### Computed electron affinity and band gap of films that contain oxygen

All values in the table come from PW91 calculations in GPAW, and they cover the electron affinity and band gap of 10 films that contain oxygen. These calculations start from structures that had already been relaxed with PBE.

| crystal | crystal structure | film | electron affinity (eV) | band gap (eV) |
|---|---|---|---|---|
| SnO2(100) | Pbcn | 4.8 Å | 6.490 | 1.24 |
| Ag2CO3(001) | P2_1/m | 5.0 Å | 4.334 | 1.48 |
| SiO2(001) | rutile | 6.7 Å | 4.731 | 2.10 |
| Ga2O3(0001) | R-3c | 4.5 Å | 3.997 | 2.26 |
| NbInO4(001) | P2/c | 5.2 Å | 4.679 | 2.31 |
| Y2O3(0001) | R-3c | 7.6 Å | 1.532 | 2.50 |
| Li2O(110) | antifluorite | 14.7 Å | 1.455 | 3.43 |
| MgO(001) | rock salt | 17.0 Å | 1.648 | 3.63 |
| BaWO4(001) | I4_1/a | 12.9 Å | 2.528 | 4.46 |
| LiBO2(110) | I-42d | 6.0 Å | 1.171 | 5.31 |

Looking at band gap, LiBO2(110) comes out highest at 5.31 eV and SnO2(100) lowest at 1.24 eV. Where the band gap is larger, the electron affinity tends to be smaller. Compare BaWO4(001) with Y2O3(0001). The band gap of BaWO4(001) is larger (4.46 eV against 2.50 eV), and still its electron affinity of 2.528 eV is larger than that of Y2O3(0001), which is 1.532 eV.